For 17 crystals that contain antimony, minimum direct gap, volume per atom and formation energy were computed at the rev-vdW-DF2 level with VASP, as listed below. The mean atomic mass is derived from the composition alone, not from the calculations.

```json
[
  {"crystal": "AgSbNCl", "structure": "R3m", "minimum direct gap (eV)": 1.15, "volume per atom (Å³)": 18.6, "mean atomic mass (u)": 69.77, "formation energy (eV/atom)": 0.09},
  {"crystal": "GeBiSbTe4", "structure": "Cm", "minimum direct gap (eV)": 0.31, "volume per atom (Å³)": 31.9, "mean atomic mass (u)": 130.54, "formation energy (eV/atom)": -0.14},
  {"crystal": "GeBiSb3Te7", "structure": "P3m1", "minimum direct gap (eV)": 0.18, "volume per atom (Å³)": 32.1, "mean atomic mass (u)": 128.34, "formation energy (eV/atom)": -0.15},
  {"crystal": "GeBi3SbTe7", "structure": "P3m1", "minimum direct gap (eV)": 0.32, "volume per atom (Å³)": 32.9, "mean atomic mass (u)": 142.88, "formation energy (eV/atom)": -0.18},
  {"crystal": "Bi2Sb2Te5Se", "structure": "Pm", "minimum direct gap (eV)": 0.22, "volume per atom (Å³)": 32.9, "mean atomic mass (u)": 137.85, "formation energy (eV/atom)": -0.20},
  {"crystal": "PbSb2Te4", "structure": "R-3m", "minimum direct gap (eV)": 0.17, "volume per atom (Å³)": 33.2, "mean atomic mass (u)": 137.30, "formation energy (eV/atom)": -0.20},
  {"crystal": "B3SbN2", "structure": "P31m", "minimum direct gap (eV)": 1.67, "volume per atom (Å³)": 13.8, "mean atomic mass (u)": 30.37, "formation energy (eV/atom)": -0.25},
  {"crystal": "BiSb3Te3S3", "structure": "Cm", "minimum direct gap (eV)": 0.17, "volume per atom (Å³)": 29.1, "mean atomic mass (u)": 105.32, "formation energy (eV/atom)": -0.28},
  {"crystal": "GeBiSbSe4", "structure": "Cm", "minimum direct gap (eV)": 0.35, "volume per atom (Å³)": 26.7, "mean atomic mass (u)": 102.75, "formation energy (eV/atom)": -0.29},
  {"crystal": "BSbN2", "structure": "Amm2", "minimum direct gap (eV)": 1.63, "volume per atom (Å³)": 12.7, "mean atomic mass (u)": 40.15, "formation energy (eV/atom)": -0.30},
  {"crystal": "Sb2S3", "structure": "Pnma", "minimum direct gap (eV)": 1.22, "volume per atom (Å³)": 24.2, "mean atomic mass (u)": 67.94, "formation energy (eV/atom)": -0.39},
  {"crystal": "ScGe2SbTe5", "structure": "P3m1", "minimum direct gap (eV)": 0.42, "volume per atom (Å³)": 29.2, "mean atomic mass (u)": 105.55, "formation energy (eV/atom)": -0.41},
  {"crystal": "Sn2SbS2I3", "structure": "Cmc2_1", "minimum direct gap (eV)": 0.67, "volume per atom (Å³)": 31.9, "mean atomic mass (u)": 100.50, "formation energy (eV/atom)": -0.61},
  {"crystal": "ScGeSbS4", "structure": "R3m", "minimum direct gap (eV)": 0.40, "volume per atom (Å³)": 22.2, "mean atomic mass (u)": 52.51, "formation energy (eV/atom)": -0.93},
  {"crystal": "Sb2O3", "structure": "Fd-3m", "minimum direct gap (eV)": 3.18, "volume per atom (Å³)": 17.1, "mean atomic mass (u)": 58.30, "formation energy (eV/atom)": -1.47},
  {"crystal": "Sb2O3", "structure": "Pccn", "minimum direct gap (eV)": 1.94, "volume per atom (Å³)": 16.5, "mean atomic mass (u)": 58.30, "formation energy (eV/atom)": -1.48},
  {"crystal": "CuSn2SbF8", "structure": "P4mm", "minimum direct gap (eV)": 1.67, "volume per atom (Å³)": 14.7, "mean atomic mass (u)": 47.89, "formation energy (eV/atom)": -2.03}
]
```

The volume per atom ranges from 12.7 Å³ for BSbN2 to 33.2 Å³ for PbSb2Te4. Crystals with a higher mean atomic mass mostly have a larger volume per atom as well.

BiSb3Te3S3 and Sn2SbS2I3 go against this: BiSb3Te3S3 has the higher mean atomic mass (105.32 u against 100.50 u), yet its volume per atom is smaller, 29.1 Å³ against 31.9 Å³. Mean volume per atom: 31.6 Å³ for the 7 entries that contain tellurium, 19.8 Å³ for the rest.

Whether every crystal here can actually be made is not settled by these calculations, and some are known only on paper.